The table lists 10 crystals that contain tellurium with their elastic constant C11, Young's modulus and elastic constant C12. All values were calculated with bond-order in LAMMPS 22 Jul 2025.

```
crystal             C11 (GPa)  Young's modulus (GPa)  C12 (GPa)
CdTe (zinc blende)         52                     41      29.48
CdTe (wurtzite)            59                     41      27.79
Cd5Te4Se (R3m)             64                     44      28.72
ZnCd4Te5 (R3m)             65                     45      29.49
Cd2TeSe (R3m)              68                     47      35.90
Cd2TeSe (P3m1)             66                     47      35.76
ZnCdTe2 (P3m1)             68                     50      37.96
Zn4CdTe5 (R3m)             74                     51      37.39
ZnTe (zinc blende)         78                     56      48.36
ZnTe (wurtzite)            88                     57      45.98
```

Consider the 5 crystals that contain zinc. Their mean Young's modulus is 52 GPa. The remaining crystals average 44 GPa. On the whole, the elastic constant C11 is higher where the Young's modulus is higher. This is a tendency, not a law.